**Crystals that contain magnesium: computed elastic constant C12, minimum direct gap and elastic constant C44**

The following table holds the elastic constant C12, minimum direct gap and elastic constant C44 of 8 crystals that contain magnesium. All values come from calculations with PBEsol in the unnamed code.

```
crystal             C12 (GPa)  minimum direct gap (eV)  C44 (GPa)
MgCdSe2 (P-3m1)            52                    0.753       14.5
Mg2ZnCd2Te5 (R3m)          31                    1.042       11.8
Mg2HfTiO6 (P4/mmm)        172                    1.199       58.5
Mg2Cd3Te5 (I-4m2)          24                    1.254       17.9
Mg4SiSnO8 (F-43m)         116                    3.155       94.5
MgO (P4_2/mnm)             96                    3.372       44.5
Ca3MgO4 (P4/mmm)           66                    3.749       83.5
Lu2MgHfO6 (R3)            135                    4.478       72.8
```

Sorting by minimum direct gap, we find that the elastic constant C44 mostly rises along with it. A case that does not fit is the comparison of Lu2MgHfO6 (minimum direct gap 4.478 eV, elastic constant C44 72.8 GPa) with Mg4SiSnO8 (minimum direct gap 3.155 eV, elastic constant C44 94.5 GPa), where the larger minimum direct gap is accompanied by a lower elastic constant C44. Calculations of this kind leave open whether each crystal can actually be made, and some of the crystals exist only on paper.